For 6 films with (110) faces that contain palladium I give here the work function and net spin moment per atom. The values come from my own calculations with r2SCAN, run in VASP 6.6.1. Before these calculations I relaxed the crystal structures with a different method, PBEsol.

```
crystal        crystal structure   film  work function (eV)  net moment per atom (μB)
CoNiPd2(110)                Pmmm  4.3 Å                 5.0                      0.87
Co2NiPd(110)                Pmmm  8.3 Å                 4.9                      1.24
FePd(110)                 P4/mmm  9.4 Å                 4.5                      1.79
MnFeNiPd(110)               P4mm  3.8 Å                 4.5                      2.11
Mn2CoPd(110)              P4/mmm  8.3 Å                 4.4                      2.42
MnPd(110)              CsCl type  8.7 Å                 4.4                      2.29
```

I find the largest net spin moment per atom for Mn2CoPd(110) and the smallest for CoNiPd2(110), at 2.42 μB and 0.87 μB respectively. Where one crystal has a larger net spin moment per atom than another, its work function is usually smaller. Taking only the 3 crystals that contain manganese, I get a mean net spin moment per atom of 2.27 μB. For the rest the mean is 1.30 μB.